Mean nearest-neighbour distance and surface energy in a set of films with (001) faces

Calculations with PET-OMat-S in UPET 0.3.1 provide the mean nearest-neighbour distance and surface energy of 9 films with (001) faces, which are given in the table below.

```
crystal         crystal structure    film  mean nearest-neighbour distance (Å)  surface energy (J/m²)
Ge5Pb(001)                   C2/m   9.8 Å                                 2.57                   0.83
OsS2(001)                    Pa-3   8.5 Å                                 2.24                   1.27
HfSi(001)                    Pnma   7.8 Å                                 2.56                   2.21
Ni3Sn2Sb2(001)               C2/m  15.3 Å                                 2.58                   0.68
TiVSi4(001)                  P2/c   8.1 Å                                 2.47                   2.32
GaRu2Bi(001)                 P2_1  15.2 Å                                 2.60                   0.67
NiSi(001)                    Pmmn  14.0 Å                                 2.36                   1.90
Fe(001)                       bcc  12.9 Å                                 2.45                   2.67
Ta2VC3(001)                  Immm   9.3 Å                                 2.14                   2.95
```

In general, a higher surface energy goes together with a smaller mean nearest-neighbour distance. Not every pair follows this pattern. For TiVSi4(001) the surface energy is 2.32 J/m² and for OsS2(001) it is 1.27 J/m², so TiVSi4(001) has the higher surface energy, yet the mean nearest-neighbour distance of TiVSi4(001), 2.47 Å, is larger than the 2.24 Å of OsS2(001). The surface energy ranges from 0.67 J/m² for GaRu2Bi(001) to 2.95 J/m² for Ta2VC3(001).